### Data for vanadium-doped crystals: density of states near the Fermi level, maximum atomic spin moment and distance to the site's neighbours

Calculations with PBEsol in VASP were performed for 8 vanadium-doped crystals, and the resulting density of states near the Fermi level, maximum atomic spin moment and distance to the site's neighbours are collected in the table below.

<table>
<tr><th>crystal</th><th>crystal structure</th><th>defect</th><th>DOS within 0.4 eV of the Fermi level (states/eV per atom)</th><th>max. spin moment of an atom (μB)</th><th>mean distance to neighbours (Å)</th></tr>
<tr><td>TaCo4Mo</td><td>F-43m</td><td>V-doped, cell of 24 atoms</td><td>1.60</td><td>0.23</td><td>2.710</td></tr>
<tr><td>NbCo2</td><td>cubic Laves</td><td>V-doped, cell of 24 atoms</td><td>1.53</td><td>0.56</td><td>2.739</td></tr>
<tr><td>RbKWCl6</td><td>F-43m</td><td>V-doped, cell of 36 atoms</td><td>0.72</td><td>1.78</td><td>2.357</td></tr>
<tr><td>MgTaZnRe</td><td>F-43m</td><td>V-doped, cell of 32 atoms</td><td>0.62</td><td>1.31</td><td>2.767</td></tr>
<tr><td>Hf3TiN4</td><td>Pm-3m</td><td>V-doped, cell of 32 atoms</td><td>0.39</td><td>1.48</td><td>2.225</td></tr>
<tr><td>NbSi2C3</td><td>I-4m2</td><td>V-doped, cell of 30 atoms</td><td>0.37</td><td>0.77</td><td>1.982</td></tr>
<tr><td>ZrN</td><td>rock salt</td><td>V-doped, cell of 32 atoms</td><td>0.34</td><td>1.19</td><td>2.225</td></tr>
<tr><td>ScTaN2</td><td>P6_3/mmc</td><td>V-doped, cell of 32 atoms</td><td>0.14</td><td>1.70</td><td>2.151</td></tr>
</table>

Of the crystals listed, V-doped TaCo4Mo has the highest density of states near the Fermi level, at 1.60 states/eV per atom, and V-doped ScTaN2 the lowest, at 0.14 states/eV per atom. As a rule, the crystals with the larger distance to the site's neighbours are also those with the higher density of states near the Fermi level.

An exception is found in V-doped MgTaZnRe and V-doped TaCo4Mo: V-doped MgTaZnRe has the larger distance to the site's neighbours of the two (2.767 Å against 2.710 Å), yet its density of states near the Fermi level is lower than that of V-doped TaCo4Mo (0.62 states/eV per atom against 1.60 states/eV per atom). Although the distance to the site's neighbours of V-doped NbCo2 (2.739 Å) is close to that of V-doped MgTaZnRe (2.767 Å), their density of states near the Fermi level differs clearly: 1.53 states/eV per atom against 0.62 states/eV per atom.